For 10 point defects in crystals that contain silicon, the maximum shift of a host atom, defect formation energy and outward shift of the neighbours were computed at the SevenNet-0 level with SevenNet 0.13.0. The table gives the results.

```
crystal        crystal structure                                                                            defect  max. shift of a host atom (Å)  defect formation energy (eV)  mean outward shift of neighbours (Å)
Lu2TaNbSi4O16              P-4m2                                        Si vacancy (site 1 of 3), cell of 23 atoms                           0.90                         10.02                                 −0.24
Y3Si2F                     P-4m2                                                      Si vacancy, cell of 23 atoms                           0.80                          0.72                                 −0.13
TiSi3O8                     C2/m                                         O vacancy (site 3 of 3), cell of 35 atoms                           0.54                          5.24                                  0.16
Mg2HfSiO6                     R3                                               Mg-on-Si antisite, cell of 40 atoms                           0.25                          4.04                                  0.22
SnSiO4                      Cmmm  O vacancy (3-fold site), −1% biaxial strain in the (001) plane, cell of 23 atoms                           0.25                          4.50                                  0.08
Mg2Si               antifluorite                                                      Mg vacancy, cell of 47 atoms                           0.19                          1.01                                  0.12
Si3N4                      Fd-3m                                        Si vacancy (6-fold site), cell of 27 atoms                           0.17                          7.33                                  0.13
CoNi2Si6                   P-3m1                              Si vacancy (next to 1 Co and 3 Ni), cell of 35 atoms                           0.16                          0.64                                  0.12
Ti2Pt2SiGe                 P-4m2                                 Pt-on-Ti antisite (site 1 of 2), cell of 24 atoms                           0.11                          2.23                                  0.03
HfTaSi                      Pnma                                                      Hf vacancy, cell of 23 atoms                           0.09                          3.42                                 −0.03
```

The Mg-on-Si antisite in Mg2HfSiO6 reaches the largest outward shift of the neighbours in the table (0.22 Å), while the Si vacancy in Lu2TaNbSi4O16 has the smallest (−0.24 Å). Sorting the crystals by maximum shift of a host atom gives no recognizable pattern in the outward shift of the neighbours. The pure elements serve as the source and sink of atoms for the defect energies, and the defects carry no charge.